For 11 crystals that contain selenium I computed the formation energy and density with PBE in VASP 6.6.1, and the results are collected in the table below.

\begin{tabular}{lrr}
\hline
crystal & formation energy (eV/atom) & density (g/cm³) \\
\hline
CaSeO4 (F-43m) & -1.1970 & 2.890 \\
MgCdSe2O8 (C2/m) & -1.1426 & 4.194 \\
Na2Sb2SeO3 (Imm2) & -1.0815 & 4.294 \\
Cd4TeSe3 (Pmm2) & -0.5730 & 5.394 \\
ZnPb3Te3Se (R3m) & -0.3253 & 5.922 \\
Zr2Ge2SeO (P4mm) & -1.1638 & 6.710 \\
AgAuSe (Cmme) & -0.0320 & 7.106 \\
SnBi2SeS2 (Immm) & -0.1970 & 7.111 \\
Nb3Te5Se (Cm) & -0.4332 & 7.272 \\
Hg7Te5Se2 (R3m) & -0.1639 & 7.429 \\
Au3AsSe4 (I-42m) & 0.0460 & 7.697 \\
\hline
\end{tabular}

On the whole, a higher formation energy goes along with a higher density in this set. The trend breaks for Na2Sb2SeO3 relative to Zr2Ge2SeO, where a higher formation energy (−1.0815 eV/atom rather than −1.1638 eV/atom) comes with a density that is lower, namely 4.294 g/cm³ rather than 6.710 g/cm³.